## Computed density of states near the Fermi level, volume per atom, Fermi velocity and formation energy of crystals that contain zirconium

Using PBE within VASP 6.6.1, we calculated the density of states near the Fermi level, volume per atom, Fermi velocity and formation energy of 6 crystals that contain zirconium. The results are collected in the table. Calculations of this kind do not establish whether all of these crystals can be synthesised, and some of them exist only as hypothetical structures.

| crystal | structure | DOS within 0.2 eV of the Fermi level (states/eV per atom) | volume per atom (Å³) | mean Fermi velocity (×10⁵ m/s) | formation energy (eV/atom) |
|---|---|---|---|---|---|
| ZrWN2 | R-3m | 0.472 | 11.093 | 6.071 | -0.79 |
| ZrInFeAu | P4mm | 0.514 | 18.367 | 3.870 | -0.21 |
| ZrPbBiN | P3m1 | 0.413 | 25.182 | 8.273 | -0.52 |
| ZrInAuPd | P4mm | 0.456 | 19.756 | 5.182 | -0.51 |
| ZrV | Cmmm | 1.722 | 18.229 | 3.345 | 0.30 |
| Zr3Cd | Cu3Au type | 0.973 | 22.191 | 2.712 | -0.08 |

The formation energy ranges from -0.79 eV/atom for ZrWN2 to 0.30 eV/atom for ZrV. The data indicate an inverse tendency: where the formation energy is higher, the Fermi velocity is mostly lower. This tendency is not without exceptions. Although ZrPbBiN has the higher formation energy (-0.52 eV/atom against -0.79 eV/atom for ZrWN2), its Fermi velocity of 8.273 ×10⁵ m/s is higher than that of ZrWN2, 6.071 ×10⁵ m/s. A similar formation energy does not imply a similar Fermi velocity, as the case of ZrPbBiN (-0.52 eV/atom, 8.273 ×10⁵ m/s) and ZrInAuPd (-0.51 eV/atom, 5.182 ×10⁵ m/s) shows.